The density of states near the Fermi level and maximum atomic spin moment of point defects in crystals that contain nickel from calculation

The table below collects the density of states near the Fermi level and maximum atomic spin moment of 6 point defects in crystals that contain nickel, all of which were calculated at the rSCAN level with VASP. Structural relaxation preceded the calculations and was performed with PBEsol.

<table>
<tr><th>crystal</th><th>crystal structure</th><th>defect</th><th>DOS within 0.4 eV of the Fermi level (states/eV per atom)</th><th>max. spin moment of an atom (μB)</th></tr>
<tr><td>Mn2NiPdSb2</td><td>R3m</td><td>25% V, +2% biaxial strain in the (0001) plane</td><td>0.40</td><td>4.06</td></tr>
<tr><td>Fe3Ni</td><td>Fm-3m</td><td>Fe vacancy (next to 4 Fe and 4 Ni), cell of 31 atoms</td><td>0.63</td><td>2.96</td></tr>
<tr><td>FeCo2Ni</td><td>P4/mmm</td><td>25% Cu</td><td>0.79</td><td>2.91</td></tr>
<tr><td>FeNi</td><td>WC type</td><td>Ni-on-Fe antisite, cell of 36 atoms</td><td>0.77</td><td>2.79</td></tr>
<tr><td>TlNi2S2</td><td>I4/mmm</td><td>Fe-doped, cell of 25 atoms</td><td>0.82</td><td>2.77</td></tr>
<tr><td>NiCuPt</td><td>half-Heusler</td><td>Ni vacancy, cell of 23 atoms</td><td>0.97</td><td>1.04</td></tr>
</table>

The data suggest that the maximum atomic spin moment is generally smaller in crystals whose density of states near the Fermi level is higher. One pair that goes against it is FeCo2Ni with 25% Cu and the Ni-on-Fe antisite in FeNi. Although FeCo2Ni with 25% Cu has the higher density of states near the Fermi level, 0.79 states/eV per atom compared with 0.77 states/eV per atom, its maximum atomic spin moment of 2.91 μB is larger than the 2.79 μB of the Ni-on-Fe antisite in FeNi. Of the crystals in the table, the Ni vacancy in NiCuPt has the highest density of states near the Fermi level, at 0.97 states/eV per atom, while Mn2NiPdSb2 with 25% V has the lowest, at 0.40 states/eV per atom.